# Films that contain arsenic compared by ionisation energy, minimum direct gap and electron affinity

The ionisation energy, minimum direct gap and electron affinity listed here for 13 films that contain arsenic are calculated values (r2SCAN+D3(BJ), VASP 6.6.1). Geometries come from an earlier relaxation with r2SCAN.

```
crystal,crystal structure,film,ionisation energy (eV),minimum direct gap (eV),electron affinity (eV)
GaIn2SbAs2(010),Imm2,19.3 Å,4.74,0.6,4.102
AlIn2Sb2As(010),Imm2,19.8 Å,4.78,0.7,4.102
In2SbAs(11-20),R3m,6.7 Å,4.96,0.8,4.406
Ga2InSbAs2(11-20),P3m1,6.4 Å,5.12,0.7,4.571
AlGaSbAs(11-20),R3m,8.3 Å,5.15,1.4,4.019
InAs(110),zinc blende,8.6 Å,5.15,1.2,3.992
Al4SbAs2P(11-20),P3m1,10.2 Å,5.21,1.5,3.811
Ga3In2As4P(11-20),R3m,8.2 Å,5.26,1.5,3.849
AlGa2As3(11-20),P3m1,10.0 Å,5.32,1.5,4.229
Al2GaSb2As(100),Imm2,4.3 Å,5.45,1.9,3.637
Al3GaIn2As3P3(010),Cm,18.2 Å,5.49,1.7,4.035
AlAs(110),zinc blende,14.1 Å,5.61,1.7,4.391
Al5SbAs3P(010),Cm,4.1 Å,5.89,2.3,3.619
```

Sorting by minimum direct gap roughly sorts by ionisation energy as well, with higher ionisation energies mostly among crystals of larger minimum direct gap. An exception: Al2GaSb2As(100) has a larger minimum direct gap than AlAs(110) (1.9 eV against 1.7 eV), yet its ionisation energy is lower (5.45 eV against 5.61 eV). The ionisation energy ranges from 4.74 eV for GaIn2SbAs2(010) to 5.89 eV for Al5SbAs3P(010). Crystals that contain indium (7 in the table) average 5.07 eV in ionisation energy, while the others average 5.44 eV.